What follows is a table of substitution energy and density of states near the Fermi level for 6 germanium-doped crystals that contain aluminium, computed with LDA in VASP.

```
crystal,crystal structure,defect,substitution energy (eV),DOS within 0.4 eV of the Fermi level (states/eV per atom)
NbCrAlC,P6_3mc,"Ge-doped, cell of 32 atoms",3.055,0.63
AlNi,CsCl type,"Ge-doped, cell of 32 atoms",0.966,0.39
Al3Rh2Ir,Cmmm,"Ge-doped, cell of 24 atoms",1.854,0.36
MgAl2InSi2,Pmn2_1,"Ge-doped, cell of 24 atoms",-0.173,0.34
BaAl4,I4/mmm,"Ge-doped, +1.5% biaxial strain in the (001) plane, cell of 25 atoms",-0.344,0.32
AlInSbAs,P3m1,"Ge-doped, cell of 36 atoms",0.196,0.10
```

On the whole, the density of states near the Fermi level goes up with the substitution energy: where the substitution energy is higher, the density of states near the Fermi level is mostly higher too. An example that does not fit is Ge-doped Al3Rh2Ir, whose substitution energy of 1.854 eV is higher than the 0.966 eV of Ge-doped AlNi, while its density of states near the Fermi level, at 0.36 states/eV per atom, is lower than the 0.39 states/eV per atom of Ge-doped AlNi. The density of states near the Fermi level ranges from 0.10 states/eV per atom for Ge-doped AlInSbAs up to 0.63 states/eV per atom for Ge-doped NbCrAlC.

These are neutral defects, with energies given for exchange of atoms with the pure elements.